# Calculated mean nearest-neighbour distance and surface energy: films that contain nitrogen

16 films that contain nitrogen, mean nearest-neighbour distance and surface energy. All values calculated with PET-OMAD-S in UPET.

```
crystal         crystal structure    film  mean nearest-neighbour distance (Å)  surface energy (J/m²)
HfTiN2(11-20)               P-6m2   9.2 Å                                 2.07                   2.62
YSc2AlN4(010)                  Cm   4.7 Å                                 2.04                   2.81
ZrTi2N3(110)               I4/mmm   4.4 Å                                 2.07                   1.34
ZrTiN(010)                   Cmmm  11.5 Å                                 2.12                   2.35
NbN(11-20)                WC type   5.9 Å                                 2.10                   2.79
Hf2TiN3(10-10)              P-3m1   5.4 Å                                 2.02                   2.86
ZrTiN2(11-20)                R-3m   9.4 Å                                 2.08                   2.81
ZrTa2N3(10-10)              P-62m  13.7 Å                                 2.08                   2.95
GaInN2(110)                 I-42d   3.4 Å                                 1.89                   1.35
Zr4CN3(11-20)                R-3m   4.9 Å                                 2.21                   3.15
HfNbN2(11-20)               P-6m2   4.6 Å                                 2.05                   2.44
Ti2Mo2CN(100)               I-4m2   8.5 Å                                 2.01                   2.08
In2AsN(11-20)                P3m1   5.9 Å                                 2.24                   0.47
Zr4HfN5(010)                 Immm   9.1 Å                                 2.20                   1.42
ScAlN2(010)                  C2/m   7.6 Å                                 2.02                   2.87
AlBAsN(11-20)                 R3m   9.8 Å                                 1.74                   1.15
```

In this table, surface energy does not follow mean nearest-neighbour distance in any clear way. Of the crystals listed, In2AsN(11-20) has the largest mean nearest-neighbour distance and AlBAsN(11-20) the smallest.